**Crystals that contain boron: formation energy, shear modulus and volume per atom**

The table lists formation energy, shear modulus and volume per atom for 12 crystals that contain boron, calculated at the MACE-MPA-0 level with MACE. The mean atomic mass is not a calculated result but follows from the formula.

| crystal | structure | formation energy (eV/atom) | mean atomic mass (u) | shear modulus (GPa) | volume per atom (Å³) |
|---|---|---|---|---|---|
| NaLiB2O4 | C2 | −2.375 | 14.4 | 83.8 | 8.2 |
| Ge2B12C | Cm | 0.145 | 19.1 | 69.6 | 9.4 |
| VMnB4 | Pmmm | −0.527 | 24.9 | 196.1 | 7.6 |
| MnFe3B4 | Pm | −0.422 | 33.2 | 162.3 | 7.8 |
| Al2B2SbP3 | Fmm2 | −0.118 | 36.3 | 36.1 | 17.5 |
| Al3B2As3P2 | R3m | −0.151 | 38.9 | 36.5 | 18.8 |
| Fe4NiPtB6 | C2/m | −0.209 | 45.2 | 90.8 | 8.4 |
| HfMoB4 | Pmmm | −0.668 | 52.9 | 186.7 | 9.4 |
| Al2InBSb2P2 | Pmm2 | −0.023 | 60.6 | 26.0 | 23.5 |
| Sc3TlB | Pm-3m | −0.359 | 70.0 | 42.5 | 20.3 |
| HfCoB | P-62m | −0.670 | 82.7 | 121.8 | 11.7 |
| Co2W2BAs | Pmn2_1 | −0.216 | 95.2 | 111.5 | 11.7 |

VMnB4 has the highest shear modulus (196.1 GPa), Al2InBSb2P2 the lowest (26.0 GPa). Crystals with a higher shear modulus mostly have a smaller volume per atom. HfCoB and NaLiB2O4 run against this trend. The shear modulus of HfCoB is higher (121.8 GPa against 83.8 GPa), but its volume per atom is larger (11.7 Å³ against 8.2 Å³). A mean shear modulus of 32.9 GPa holds for the 3 crystals that contain phosphorus, compared with 118.3 GPa for the others.